## Lattice parameter c and volume per atom of crystals of space group Pmn2_1 that contain carbon

All 9 crystals of space group Pmn2_1 that contain carbon in the table were run with PBE in GPAW, and the columns give lattice parameter c and volume per atom.

| crystal | c (Å) | volume per atom (Å³) |
|---|---|---|
| TiCO4 | 5.9994 | 13.600 |
| Ru2TeC | 5.4853 | 15.578 |
| Co2CS | 5.2127 | 11.120 |
| Si2GeC | 4.9157 | 15.207 |
| Ti2SiC | 4.8646 | 12.369 |
| Ir2B3C | 4.7629 | 10.158 |
| VWC | 4.6199 | 11.774 |
| Os2B3C | 4.6071 | 9.055 |
| Ru2B3C | 4.6062 | 8.897 |

TiCO4 has the largest lattice parameter c here (5.9994 Å), and Ru2B3C the smallest (4.6062 Å). By and large, the lattice parameter c is larger for crystals whose volume per atom is larger.

Not every crystal follows the trend. For Ti2SiC the volume per atom is 12.369 Å³, larger than the 11.120 Å³ of Co2CS, and still its lattice parameter c (4.8646 Å) is smaller than that of Co2CS (5.2127 Å). For the 3 entries that contain boron, the mean lattice parameter c comes to 4.6587 Å. The remaining crystals average 5.1829 Å.

As a rule, PBE slightly overestimates volumes and therefore slightly underestimates densities.